**Screening of crystals that contain arsenic by effective electron mass, formation energy and band gap**

This table brings together the effective electron mass, formation energy and band gap of 9 crystals that contain arsenic. The numbers come from calculations with PBEsol in Quantum ESPRESSO.

```
crystal     structure  electron mass (mₑ)  formation energy (eV/atom)  band gap (eV)
AlGa5As6         P31m                0.05                       -0.32           0.57
Al3BiAs2         Imm2                0.06                       -0.22           0.53
Ga7SbAs2P4         Cm                0.07                       -0.32           0.70
Al4GaAs5          R3m                0.09                       -0.41           1.21
Al3Sb2As        I-4m2                0.13                       -0.20           0.89
CaZnAsF        P4/nmm                0.24                       -1.87           1.08
Ca12AsP3N4         Pm                0.43                       -1.15           1.07
Li6AsClO5       F-43m                0.56                       -1.90           3.80
SrCa2As2        P-3m1                0.66                       -1.18           1.43
```

As a rule, though not without exceptions, a crystal with a larger band gap in this table also has a larger effective electron mass. An exception to this trend shows up with Al4GaAs5 and Ca12AsP3N4. Although Al4GaAs5 has the larger band gap of the two (1.21 eV against 1.07 eV), its effective electron mass is smaller, at 0.09 mₑ against 0.43 mₑ. The 4 crystals that contain aluminium have a mean effective electron mass of 0.08 mₑ, compared with 0.39 mₑ for the rest. Measured band gaps are usually larger than those calculated with PBEsol.